### Computed values of elastic constant C44 and estimated Vickers hardness: crystals that contain nitrogen

Listed below are 8 crystals that contain nitrogen with their elastic constant C44 and estimated Vickers hardness, as obtained from SevenNet-0+D3(BJ) calculations in SevenNet.

| crystal | structure | C44 (GPa) | estimated Vickers hardness (GPa) |
|---|---|---|---|
| Sn3N4 | P6_3/m | 21 | 4.22 |
| InN | wurtzite | 42 | 7.11 |
| AlGa3In2N6 | P3m1 | 63 | 11.04 |
| GaN | wurtzite | 76 | 13.17 |
| AlGa4N5 | R3m | 78 | 13.67 |
| AlN | wurtzite | 99 | 15.31 |
| SiGe5N8 | F-43m | 189 | 21.10 |
| Si5SnN8 | F-43m | 230 | 21.94 |

In this table, the elastic constant C44 follows the order of the estimated Vickers hardness exactly. Of all entries, Si5SnN8 has the highest elastic constant C44, 230 GPa, and Sn3N4 the lowest elastic constant C44, 21 GPa.